### Poisson's ratio, Debye temperature, Young's modulus and volume per atom of crystals that contain nickel

The following table gives the Poisson's ratio, Debye temperature, Young's modulus and volume per atom of 11 crystals that contain nickel. The values are results of MACE-MPA-0 calculations carried out in MACE.

| crystal | structure | Poisson's ratio | elastic Debye temperature (K) | Young's modulus (GPa) | volume per atom (Å³) |
|---|---|---|---|---|---|
| Al8CoNi4Cu | P2/m | 0.2645 | 548 | 199.0 | 13.3 |
| MnFeNi5Pt | Imma | 0.2896 | 451 | 258.2 | 12.0 |
| AlNiRh | P3m1 | 0.3159 | 420 | 185.1 | 13.0 |
| ErNi4Ag | F-43m | 0.3064 | 349 | 168.6 | 14.0 |
| Ni2PdPt | P4/mmm | 0.3225 | 349 | 212.6 | 13.3 |
| NiPtMo2 | P2/m | 0.3644 | 319 | 187.7 | 14.5 |
| FeNi2Pt2 | R-3m | 0.3627 | 305 | 178.1 | 13.4 |
| NiCu4PdSn2 | Pmm2 | 0.3555 | 281 | 106.7 | 14.4 |
| Ni4Bi3Sb | P-3m1 | 0.2864 | 257 | 117.3 | 19.4 |
| Ni3Sn2Bi2 | Cm | 0.3175 | 224 | 86.4 | 19.9 |
| Ni4CuAgTe8 | F-43m | 0.3795 | 174 | 43.5 | 23.7 |

The highest Debye temperature belongs to Al8CoNi4Cu (548 K) and the lowest to Ni4CuAgTe8 (174 K). On the whole, the Debye temperature is lower where the volume per atom is larger. Al8CoNi4Cu and AlNiRh do not fit the pattern. With 13.3 Å³, Al8CoNi4Cu has a larger volume per atom than AlNiRh with 13.0 Å³, yet the Debye temperature of Al8CoNi4Cu (548 K) is higher than that of AlNiRh (420 K). With nearly equal volume per atom, 13.3 Å³ for Al8CoNi4Cu and 13.4 Å³ for FeNi2Pt2, the two crystals differ clearly in Debye temperature: 548 K against 305 K.